This table presents the Poisson's ratio, shear modulus, elastic constant C12 and Debye temperature of 11 crystals that contain oxygen. The values were computed with HSE06 using the unnamed plane-wave code.

| crystal | structure | Poisson's ratio | shear modulus (GPa) | C12 (GPa) | elastic Debye temperature (K) |
|---|---|---|---|---|---|
| CaSiO3 | cubic perovskite | 0.22 | 169.85 | 169.68 | 998 |
| CO2 | I-42d | 0.16 | 140.73 | -24.48 | 1102 |
| CaGeO3 | cubic perovskite | 0.23 | 134.84 | 128.86 | 774 |
| Ca2AlRuO6 | Fm-3m | 0.26 | 111.65 | 119.93 | 731 |
| Ca6SiGeO2 | P4/mmm | 0.16 | 55.18 | 27.04 | 513 |
| CuScO2 | R-3m | 0.35 | 50.33 | 70.65 | 475 |
| ZnO | wurtzite | 0.35 | 46.89 | 120.85 | 422 |
| InCuO2 | R-3m | 0.37 | 41.04 | 80.18 | 356 |
| Zn2SeO | P-4m2 | 0.34 | 34.05 | 65.98 | 322 |
| Ba6SiGeO2 | P4/mmm | 0.22 | 28.52 | 21.78 | 247 |
| BaSr2CaSb2O | I4mm | 0.23 | 23.95 | 21.86 | 238 |

As a rule, those crystals whose Debye temperature is higher also have a shear modulus that is higher. Not every pair follows the trend. CO2, whose Debye temperature is higher than that of CaSiO3 (1102 K versus 998 K), has a shear modulus of 140.73 GPa, which is lower than the 169.85 GPa found for CaSiO3. The extremes of the shear modulus in this set are CaSiO3, at 169.85 GPa, and BaSr2CaSb2O, at 23.95 GPa, the former being the highest and the latter the lowest.